# Results for films that contain hafnium: work function and surface energy

What follows is a table of 11 films that contain hafnium together with their work function and surface energy, each value calculated with r2SCAN in VASP 6.6.1.

```
crystal          crystal structure    film  work function (eV)  surface energy (J/m²)
HfB2(10-11)                 P6/mmm  14.9 Å               4.292                   3.06
HfNb2MoC4(010)                C2/m   6.3 Å               3.862                   3.05
ZrHf2TiN4(010)                C2/m   4.7 Å               3.332                   3.00
HfSi4C5(100)                   I-4   3.5 Å               4.457                   2.82
HfSi(100)                     Pnma  13.6 Å               2.669                   2.62
Zr2HfTi3N6(100)               C2/m   9.3 Å               2.600                   2.62
Zr3HfN4(100)                  Imm2   6.3 Å               3.853                   2.54
Hf2Ta3(001)                   C2/m  11.6 Å               3.362                   2.28
HfAl2(10-10)              P6_3/mmc   4.5 Å               3.885                   1.84
Hf3Ti2C5(010)                 Immm   9.0 Å               4.106                   1.81
HfTiCN(110)                 P4/mmm  11.0 Å               2.944                   1.64
```

Looking at the work function column, HfSi4C5(100) stands at the top with 4.457 eV, whereas Zr2HfTi3N6(100), at 2.600 eV, has the smallest work function of the table. Sorting the table by work function does not bring the surface energy into any recognisable order.